The table lists the maximum atomic spin moment, density of states near the Fermi level, Fermi velocity and degree of spin polarisation near the Fermi level of 13 crystals of two elements, calculated with r2SCAN+rVV10 in VASP 6.6.1. The geometries come from an earlier relaxation with rev-vdW-DF2.

| crystal | structure | max. spin moment of an atom (μB) | DOS within 0.2 eV of the Fermi level (states/eV per atom) | mean Fermi velocity (×10⁵ m/s) | degree of spin polarisation (%) |
|---|---|---|---|---|---|
| FeSe | rock salt | 3.386 | 1.5 | 2.430 | 73 |
| CuBr2 | CdI2 type | 0.463 | 1.0 | 1.782 | 100 |
| FeSe | wurtzite | 2.703 | 0.9 | 3.054 | 39 |
| FeSe | NiAs type | 2.675 | 0.9 | 3.073 | 43 |
| FeI2 | CdI2 type | 3.505 | 0.9 | 1.412 | 100 |
| FeI2 | P-3m1 | 3.505 | 0.9 | 1.407 | 100 |
| FeBr2 | P-3m1 | 3.577 | 0.8 | 1.574 | 100 |
| FeBr2 | CdI2 type | 3.577 | 0.8 | 1.586 | 100 |
| FeCl2 | P-3m1 | 3.608 | 0.7 | 1.665 | 100 |
| FeCl2 | R-3m | 3.608 | 0.7 | 1.677 | 100 |
| FeCl2 | CdI2 type | 3.608 | 0.7 | 1.687 | 100 |
| FeTe | P4/nmm | 2.585 | 0.6 | 3.995 | 25 |
| CrTe2 | P-3m1 | 3.065 | 0.4 | 6.395 | 32 |

The degree of spin polarisation near the Fermi level and the maximum atomic spin moment tend to rise together. An exception: CuBr2, with a higher degree of spin polarisation near the Fermi level than FeSe (rock salt) (100 % against 73 %), has a maximum atomic spin moment of 0.463 μB, which is smaller than the 3.386 μB of FeSe (rock salt). The maximum atomic spin moment decreases at every step along FeCl2 (P-3m1) 3.608 μB, FeBr2 (P-3m1) 3.577 μB, FeI2 (P-3m1) 3.505 μB, where only one element changes down a group.